**Computed band gap and density for crystals that contain cadmium**

We calculate the band gap and density of 15 crystals that contain cadmium with WC, using GPAW 26.7.0, and collect the values in the table below.

| crystal | band gap (eV) | density (g/cm³) |
|---|---|---|
| CdO (zinc blende) | 0.000 | 6.623 |
| CdHg3S4 (P3m1) | 0.000 | 6.870 |
| CdPbTe2 (Pmn2_1) | 0.000 | 7.724 |
| CdSnS2 (R-3m) | 0.148 | 5.639 |
| Mg2ZnCdO4 (P4/mmm) | 0.149 | 5.673 |
| CdAs2 (I4_122) | 0.244 | 5.904 |
| CdSe (zinc blende) | 0.452 | 5.667 |
| CdPbS2 (R-3m) | 0.698 | 7.081 |
| ZnCdSe2 (P-4m2) | 0.699 | 5.563 |
| In2CdTe4 (I-4) | 0.765 | 5.915 |
| In2CdSe4 (P-42m) | 0.846 | 5.554 |
| ZnCd2SeS2 (I-4m2) | 0.912 | 5.051 |
| MgCd2Te3 (P3m1) | 1.040 | 5.184 |
| ZnCdSeS (P3m1) | 1.094 | 5.104 |
| Al2CdS4 (spinel) | 2.500 | 3.631 |

The table shows a tendency for the band gap to decrease as the density increases. CdPbS2 departs from this tendency: its density is higher than that of CdSnS2 (7.081 g/cm³ against 5.639 g/cm³), yet its band gap is larger (0.698 eV against 0.148 eV). CdPbTe2 has the highest density in the table, at 7.724 g/cm³, and Al2CdS4 the lowest, at 3.631 g/cm³.